Calculations with LDA, carried out in VASP 6.6.1, provide the surface energy, work function and density of states near the Fermi level of the 9 films with (001) faces listed in the table below.

```
crystal	crystal structure	film	surface energy (J/m²)	work function (eV)	DOS within 0.2 eV of the Fermi level (states/eV per atom)
Pt(001)	fcc	7.8 Å	2.4	6.022	1.778
CoB(001)	Pnma	3.9 Å	3.7	5.534	1.123
PdSe2(001)	Pa-3	9.2 Å	0.5	4.994	0.414
Ag(001)	fcc	12.0 Å	1.3	4.671	0.253
VSi2(001)	Fddd	8.3 Å	2.4	4.423	0.856
Al5Ag(001)	P2/m	13.9 Å	1.0	4.206	0.427
Ta3Nb2(001)	C2/m	10.3 Å	2.7	3.981	1.215
TiSi2(001)	Fddd	8.4 Å	2.2	3.959	0.719
TiN(001)	rock salt	8.3 Å	1.7	3.102	0.517
```

Among these crystals, the surface energy is highest for CoB(001) (3.7 J/m²) and lowest for PdSe2(001) (0.5 J/m²). The surface energy and the density of states near the Fermi level tend to increase together: crystals with a higher surface energy mostly show a higher density of states near the Fermi level. The tendency does not hold for CoB(001) and Pt(001). The surface energy is 3.7 J/m² for CoB(001) and 2.4 J/m² for Pt(001), but the density of states near the Fermi level of CoB(001), 1.123 states/eV per atom, is lower than the 1.778 states/eV per atom of Pt(001).